Crystals that contain oxygen and their minimum optical phonon frequency, shear modulus and bulk modulus

The table below lists minimum optical phonon frequency, shear modulus and bulk modulus for 12 crystals that contain oxygen, all calculated with SevenNet-0 in SevenNet.

```
crystal                    min. optical phonon at Γ (cm⁻¹)  shear modulus (GPa)  bulk modulus (GPa)
La4PClO4 (C2/m)                                       39.0                18.69                49.1
Cs2LuTa2O8 (P4/mmm)                                 -134.6                21.21                56.2
CaZr4O8 (R-3m)                                        37.3                28.30                62.2
SrCaCo2O4 (I4/mmm)                                  -151.5                39.14                92.4
BaPbO3 (cubic perovskite)                             52.4                61.45                97.5
Li2IrOsO6 (R-3)                                       97.8                51.73               132.6
CeGeO4 (I4_1/a)                                      117.3                51.94               144.2
Mg2HfSnO6 (R3)                                       159.3                79.20               156.4
GeTeO4 (Cmmm)                                       -206.2                62.93               169.9
IrMoO5 (Amm2)                                         81.8                41.36               176.3
CaNbO3 (cubic perovskite)                            -95.3                56.43               178.6
TiGe2SnO8 (Cmmm)                                     130.1               102.45               190.1
```

The bulk modulus ranges from 49.1 GPa for La4PClO4 to 190.1 GPa for TiGe2SnO8. In most cases, a crystal whose shear modulus is higher also has a higher bulk modulus. Against the trend, BaPbO3 combines a higher shear modulus than IrMoO5 (61.45 GPa versus 41.36 GPa) with a lower bulk modulus (97.5 GPa versus 176.3 GPa). A further exception is Mg2HfSnO6: its shear modulus of 79.20 GPa is higher than the 56.43 GPa of CaNbO3, yet its bulk modulus of 156.4 GPa is lower than that of CaNbO3 (178.6 GPa). The 3 crystals that contain germanium have a mean bulk modulus of 168.1 GPa. The others average 111.3 GPa. By convention, imaginary phonon frequencies are listed in the table as negative numbers. Any such value indicates that the structure is unstable in this form.